Table of Fermi velocity and density of states near the Fermi level for crystals that contain antimony

The Fermi velocity and density of states near the Fermi level shown here for 6 crystals that contain antimony are calculated values. VASP 6.6.1 was used, with AM05 as the method. The calculations were done on structures that had previously been relaxed with r2SCAN. Unlike the other columns, the mean atomic mass follows directly from the formula.

| crystal | structure | mean Fermi velocity (×10⁵ m/s) | mean atomic mass (u) | DOS within 0.2 eV of the Fermi level (states/eV per atom) |
|---|---|---|---|---|
| CuSbSe2 | R3m | 4.1 | 86 | 0.482 |
| CuSbS2 | R3m | 4.5 | 62 | 0.572 |
| LaLuBiSb | R3m | 5.9 | 161 | 0.164 |
| NaSb | zinc blende | 3.0 | 72 | 1.966 |
| NaSb | rock salt | 5.0 | 72 | 1.108 |
| CuSbTe2 | R3m | 4.0 | 110 | 0.426 |

In general, the mean atomic mass is lower where the density of states near the Fermi level is higher. NaSb (zinc blende) and CuSbS2 go against this. Although the density of states near the Fermi level of NaSb (zinc blende) (1.966 states/eV per atom) is higher than that of CuSbS2 (0.572 states/eV per atom), a higher mean atomic mass is obtained for NaSb (zinc blende): 72 u against 62 u. A steady fall in density of states near the Fermi level is seen down the group: CuSbS2 0.572 states/eV per atom, CuSbSe2 0.482 states/eV per atom, CuSbTe2 0.426 states/eV per atom.